Density, formation energy and mean nearest-neighbour distance of crystals that contain molybdenum

The table covers 14 crystals that contain molybdenum. Their density, formation energy and mean nearest-neighbour distance were not measured but calculated, using PBE as implemented in the unnamed plane-wave code. The mean atomic mass was worked out from the formula and was not part of the computed results.

| crystal | mean atomic mass (u) | density (g/cm³) | formation energy (eV/atom) | mean nearest-neighbour distance (Å) |
|---|---|---|---|---|
| MoSi3C4 (Cm) | 29 | 4.2 | 0.097 | 1.91 |
| HfMoO5 (I4mm) | 51 | 4.3 | -2.444 | 1.87 |
| TiIn2MoO6 (P4/mmm) | 47 | 6.2 | -1.766 | 2.12 |
| Pd6MoSi6 (P6/mmm) | 69 | 7.7 | -0.256 | 2.50 |
| Cr2MoGe6 (C222) | 71 | 8.1 | 0.038 | 2.59 |
| NbMo2CN2 (P3m1) | 54 | 8.5 | -0.494 | 2.19 |
| CrMo7N8 (Cm) | 52 | 8.7 | -0.398 | 2.12 |
| RuMoN2 (R-3m) | 56 | 9.4 | 0.367 | 2.15 |
| TaNb2MoC3 (R3m) | 71 | 9.7 | -0.553 | 2.17 |
| WMo2Sn6 (C222) | 121 | 10.1 | 0.301 | 2.91 |
| TiTaMo4 (Amm2) | 102 | 10.5 | -0.116 | 2.72 |
| TaMoC2 (P4/mmm) | 75 | 11.5 | -0.273 | 2.21 |
| TaW2MoCN3 (P3m1) | 87 | 13.8 | -0.410 | 2.18 |
| W3Mo (R-3m) | 162 | 16.7 | -0.006 | 2.75 |

The density was highest for W3Mo and lowest for MoSi3C4, with values of 16.7 g/cm³ and 4.2 g/cm³. Where the density was higher, the mean atomic mass was mostly higher too. Not every pair followed it. CrMo7N8 had a higher density than Pd6MoSi6 (8.7 g/cm³ against 7.7 g/cm³), but a mean atomic mass of 52 u, which was lower than the 69 u of Pd6MoSi6. Pd6MoSi6 is the less dense of the two although its atoms are heavier. The reason is that they take up more room, with a volume per atom of 15.02 Å³ against 9.92 Å³ for CrMo7N8. The mean density was 13.5 g/cm³ for the 3 crystals that contain tungsten and 8.1 g/cm³ for the rest.